Table of mean nearest-neighbour distance, maximum atomic spin moment, formation energy and density for crystals of space group P4/mmm

All values in the table were calculated with PBE in VASP 6.6.1 and give the mean nearest-neighbour distance, maximum atomic spin moment, formation energy and density of 10 crystals of space group P4/mmm.

| crystal | mean nearest-neighbour distance (Å) | max. spin moment of an atom (μB) | formation energy (eV/atom) | density (g/cm³) |
|---|---|---|---|---|
| Fe2SnPbO6 | 2.08 | 2.824 | -1.0910 | 7.706 |
| Sr3Fe2CoO6 | 2.12 | 2.961 | -1.8927 | 5.433 |
| VCdSO2 | 2.16 | 0.893 | -1.3757 | 5.270 |
| Ba3Ti2TaO9 | 2.17 | 0.233 | -3.0489 | 6.798 |
| Mn3Fe13 | 2.44 | 2.326 | 0.0471 | 8.218 |
| NiCu | 2.51 | 0.607 | 0.0482 | 8.941 |
| Fe6PtGe | 2.56 | 2.617 | -0.0875 | 10.039 |
| NiAgPt2 | 2.76 | 0.679 | 0.0635 | 15.409 |
| MnCd3 | 3.00 | 3.691 | 0.1593 | 8.197 |
| NaEuTl2 | 3.33 | 6.609 | -0.2556 | 8.188 |

No clear relation between maximum atomic spin moment and mean nearest-neighbour distance appears in these data. In the table, the largest maximum atomic spin moment belongs to NaEuTl2 (6.609 μB) and the smallest maximum atomic spin moment to Ba3Ti2TaO9 (0.233 μB).

The volumes calculated with PBE usually exceed measured ones slightly, so the densities are slightly underestimated.